Here are 10 crystals that contain sulfur with their formation energy and volume per atom. The values were calculated with MACE-MPA-0, using MACE. The mean atomic mass is not a result of the calculations. It follows directly from the formula.

| crystal | structure | formation energy (eV/atom) | mean atomic mass (u) | volume per atom (Å³) |
|---|---|---|---|---|
| YTiSO2 | P4/mmm | −2.462 | 40.2 | 14.647 |
| LaAgSO | P3m1 | −1.837 | 73.7 | 22.224 |
| Hf2SN2 | Immm | −1.787 | 83.4 | 16.838 |
| LaLuMgS4 | I4mm | −1.622 | 66.6 | 22.250 |
| La2TiCuS6 | Fm-3m | −1.258 | 58.2 | 20.924 |
| ZrTiSeS3 | Amm2 | −1.233 | 52.4 | 22.279 |
| BaNiS3 | P6_3/mmc | −0.919 | 58.4 | 21.302 |
| PdPt3S4 | Fmmm | −0.433 | 102.5 | 19.159 |
| FeS | Pnma | −0.292 | 44.0 | 11.943 |
| Cu3AsSe2S2 | P-42m | −0.172 | 61.0 | 20.393 |

There is no clear pattern linking the mean atomic mass to the volume per atom in these data. The 3 crystals that contain lanthanum have a mean volume per atom of 21.799 Å³, the others one of 18.080 Å³. Of the crystals in the table, ZrTiSeS3 has the largest volume per atom (22.279 Å³) and FeS the smallest volume per atom (11.943 Å³).

Whether all of these crystals can be made is not something these calculations show. Some of them exist only on paper.